Table of minimum direct gap, ionisation energy and electron affinity for films that contain selenium

VASP 6.6.1 calculations with HSE06 gave the minimum direct gap, ionisation energy and electron affinity of the 10 films that contain selenium in the table. Structures were relaxed beforehand with PBEsol.

```
crystal          crystal structure    film  minimum direct gap (eV)  ionisation energy (eV)  electron affinity (eV)
Ca4Sb2Se(11-20)              P-6m2  12.4 Å                    1.432                    3.88                    2.46
Sn3Te2Se(10-10)              P-3m1  15.1 Å                    0.333                    4.39                    4.06
RbLiSe(100)                 P4/nmm  20.5 Å                    3.070                    4.55                    1.54
SnPb2TeSe2(100)               Imm2   4.4 Å                    1.669                    4.85                    3.29
GeSnTeSe(11-20)                R3m   8.3 Å                    1.116                    4.86                    3.87
Ge2TeSe(11-20)                 R3m  10.1 Å                    1.038                    5.03                    4.09
GePbSeS(100)                Pmn2_1   8.1 Å                    1.429                    5.05                    3.62
Sb4Te3Se3(110)                 P-1   7.0 Å                    1.244                    5.30                    4.09
Te5Se(100)                      C2   5.9 Å                    1.166                    5.56                    4.93
HgSe(11-20)               wurtzite   4.3 Å                    2.204                    5.95                    3.75
```

Of all entries, RbLiSe(100) reaches the largest minimum direct gap, 3.070 eV, while Sn3Te2Se(10-10) has the smallest minimum direct gap, 0.333 eV. A larger electron affinity generally goes with a smaller minimum direct gap here, though not in every case.

An exception: Te5Se(100) has a larger electron affinity than Sn3Te2Se(10-10) (4.93 eV against 4.06 eV), yet its minimum direct gap is larger (1.166 eV against 0.333 eV). A further exception is Sb4Te3Se3(110) compared with GeSnTeSe(11-20). The electron affinity of Sb4Te3Se3(110) (4.09 eV) is larger than that of GeSnTeSe(11-20) (3.87 eV), but its minimum direct gap (1.244 eV) is larger than that of GeSnTeSe(11-20) (1.116 eV).